### Computed mean nearest-neighbour distance and ionisation energy across films that contain tin

For 12 films that contain tin, I calculated mean nearest-neighbour distance and ionisation energy with PBEsol in VASP, and the table collects them.

```
crystal            crystal structure                    film  mean nearest-neighbour distance (Å)  ionisation energy (eV)
Zn2GeSn2O8(100)                 C2/m                  10.4 Å                                 1.94                     7.3
Mg2SnO4(010)                    Pbam                   9.8 Å                                 1.97                     6.7
HfSnO4(010)                   P2_1/m                   6.9 Å                                 1.99                     6.8
Zr3Sn2O10(100)                     –  9 Å, Sn at the surface                                 2.08                     5.6
CdSnO3(0001)                     R-3                  10.0 Å                                 2.09                     6.5
Si2Ge2SnC(100)                  Imm2                   3.6 Å                                 2.13                     4.8
SrSnO2(010)                   P2_1/m                   8.9 Å                                 2.14                     3.9
HfSnS4(100)                     P2_1                  18.6 Å                                 2.46                     6.5
SnS(110)                        Pnma                   3.8 Å                                 2.60                     5.1
PbSnS2(110)                   P4/mmm                  11.7 Å                                 2.63                     4.2
SnPb4Se3S2(11-20)               R-3m                   6.4 Å                                 2.75                     4.1
Sn3Te2Se(10-10)                P-3m1                  11.4 Å                                 2.93                     4.3
```

By and large, the ionisation energy is lower for crystals whose mean nearest-neighbour distance is larger. Compare Sn3Te2Se(10-10) with SrSnO2(010): Sn3Te2Se(10-10) has the larger mean nearest-neighbour distance, 2.93 Å against 2.14 Å, while its ionisation energy of 4.3 eV is higher than the 3.9 eV of SrSnO2(010). Of all entries, Zn2GeSn2O8(100) shows the highest ionisation energy, 7.3 eV, and SrSnO2(010) the lowest, 3.9 eV. Averaged over the 6 crystals that contain oxygen, the ionisation energy is 6.1 eV, compared with 4.8 eV for the rest.